### Calculated mean nearest-neighbour distance, formation energy and effective electron mass of crystals that contain magnesium

Listed here are 11 crystals that contain magnesium with their mean nearest-neighbour distance, formation energy and effective electron mass, calculated at the PBEsol level using the unnamed code.

| crystal | mean nearest-neighbour distance (Å) | formation energy (eV/atom) | electron mass (mₑ) |
|---|---|---|---|
| CaMg3C8 (Immm) | 1.585 | 0.41 | 0.447 |
| Na4Mg4Sb3P (Cm) | 2.794 | −0.35 | 0.097 |
| Mg3P2 (Pn-3m) | 2.591 | −0.47 | 0.306 |
| MgZn5Se2S4 (P3m1) | 2.344 | −0.86 | 0.153 |
| MgSn2TeO6 (Fm-3m) | 2.109 | −1.41 | 0.485 |
| MgZn7O8 (Amm2) | 1.967 | −1.61 | 0.159 |
| Ba2MgTeO6 (Fm-3m) | 2.145 | −2.38 | 0.343 |
| Mg5CdO6 (Cm) | 2.034 | −2.39 | 0.320 |
| MgWO4 (P2/c) | 1.875 | −2.50 | 2.176 |
| Mg2ZrHfO6 (P4/mmm) | 2.194 | −2.59 | 0.236 |
| MgHfAl2O6 (R3) | 1.908 | −3.11 | 0.616 |

- At 2.176 mₑ, the effective electron mass of MgWO4 is the largest in the set. The smallest effective electron mass belongs to Na4Mg4Sb3P, with 0.097 mₑ.
- A larger effective electron mass usually goes with a smaller mean nearest-neighbour distance in this table.
- Compared with MgZn7O8, Ba2MgTeO6 has a larger effective electron mass, 0.343 mₑ against 0.159 mₑ. Its mean nearest-neighbour distance, however, is larger: 2.145 Å for Ba2MgTeO6 and 1.967 Å for MgZn7O8.
- Another case I found runs against the trend as well. For MgHfAl2O6 the effective electron mass is 0.616 mₑ and for CaMg3C8 it is 0.447 mₑ, so MgHfAl2O6 has the larger effective electron mass. Even so, the mean nearest-neighbour distance of MgHfAl2O6, 1.908 Å, is larger than that of CaMg3C8, 1.585 Å.